## The change in volume per atom and distance to the site's neighbours of point defects in crystals that contain gallium

Below are 8 point defects in crystals that contain gallium. For each, the change in volume per atom and distance to the site's neighbours were calculated. The calculations used MACE-MPA-0+D3(BJ) in MACE 0.3.16.

| crystal | crystal structure | defect | change in volume (%) | mean distance to neighbours (Å) |
|---|---|---|---|---|
| Al2GaN3 | Cm | Hg-doped, cell of 36 atoms | 1.6 | 2.195 |
| GaAs | wurtzite | Au-doped, cell of 36 atoms | 0.5 | 2.489 |
| AlGa7N8 | Cm | 6.25% C | 0.6 | 1.946 |
| GaHO2 | Pnma | 12.5% Pb | 6.4 | 2.239 |
| Ga8Te2Se3S3 | P3m1 | Fe-doped, cell of 48 atoms | -0.7 | 2.496 |
| Al4Ga2P3N3 | P3m1 | In-doped, cell of 48 atoms | 0.7 | 2.454 |
| Al2GaInSb4 | P-4m2 | 6.25% Ge | -1.1 | 2.553 |
| Ga2In2TeSe3 | P3m1 | As-doped, cell of 32 atoms | -0.5 | 2.595 |

In most pairs of crystals, the one with the larger distance to the site's neighbours has the smaller change in volume per atom. GaHO2 with 12.5% Pb and AlGa7N8 with 6.25% C break the tendency. With 2.239 Å, the distance to the site's neighbours of GaHO2 with 12.5% Pb is larger than the 1.946 Å of AlGa7N8 with 6.25% C. Its change in volume per atom, 6.4 %, is larger than the 0.6 % of AlGa7N8 with 6.25% C. GaHO2 with 12.5% Pb has the largest change in volume per atom in the table, at 6.4 %. Al2GaInSb4 with 6.25% Ge has the smallest, at -1.1 %.